The table lists the Debye temperature, elastic constant C44 and longitudinal speed of sound of 15 crystals of space group P-3m1, calculated with MACE-MPA-0 in MACE 0.3.16.

| crystal | elastic Debye temperature (K) | C44 (GPa) | longitudinal speed of sound (km/s) |
|---|---|---|---|
| CrMoC2 | 798.72 | 205.11 | 9.37 |
| Nb2VCN2 | 645.44 | 177.04 | 7.78 |
| Sc2O3 | 487.92 | 99.67 | 7.45 |
| FeMoP2 | 544.51 | 190.02 | 7.16 |
| Sr3Ti2RuO9 | 557.71 | 82.38 | 7.14 |
| Zr2Hf2CN3 | 535.92 | 104.10 | 6.58 |
| TaVC | 462.67 | 83.34 | 6.23 |
| Li2SnN2 | 552.14 | 72.99 | 6.10 |
| NiRh2 | 463.94 | 109.06 | 6.10 |
| Hf2VN3 | 492.66 | 135.26 | 6.08 |
| SiGe | 404.96 | 39.59 | 5.99 |
| Hf3Nb2MoN6 | 437.75 | 143.02 | 5.95 |
| MgCdSe2 | 223.29 | 12.90 | 4.02 |
| NiSn2 | 130.48 | 8.15 | 3.20 |
| SnPb2Se3 | 183.34 | 32.26 | 3.16 |

Crystals with a higher Debye temperature tend to have a higher longitudinal speed of sound as well. Li2SnN2 and Sc2O3 do not follow this: Li2SnN2 has the higher Debye temperature (552.14 K against 487.92 K), but its longitudinal speed of sound is lower (6.10 km/s against 7.45 km/s). CrMoC2 marks the upper end of the longitudinal speed of sound range with 9.37 km/s, and SnPb2Se3 the lower end with 3.16 km/s.